Current results on densities of states near the Fermi level for crystals that contain lanthanum

I have now computed densities of states near the Fermi level for 9 crystals that contain lanthanum with PBE, running Elk, and the results are collected in the following table. The starting point was a set of structures relaxed earlier with PBEsol. Mean atomic masses follow from the formulas alone. They are not output of the calculations.

```
crystal                   mean atomic mass (u)  DOS within 0.2 eV of the Fermi level (states/eV per atom)
LaGaIn (P-6m2)                          107.82                                                        0.6
LaB2 (P6/mmm)                            53.51                                                        0.6
LaAl2 (cubic Laves)                      64.29                                                        0.6
La3InN (Pm-3m)                          109.11                                                        0.5
LaVO3 (cubic perovskite)                 47.57                                                        0.6
La2Sb (I4/mmm)                          133.19                                                        1.3
LaRh3B (Pm-3m)                           91.69                                                        0.7
LaSb (rock salt)                        130.34                                                        0.1
LaRuSi3 (I4mm)                           64.85                                                        0.4
```

In this table, the mean atomic mass and the density of states near the Fermi level show no clear connection.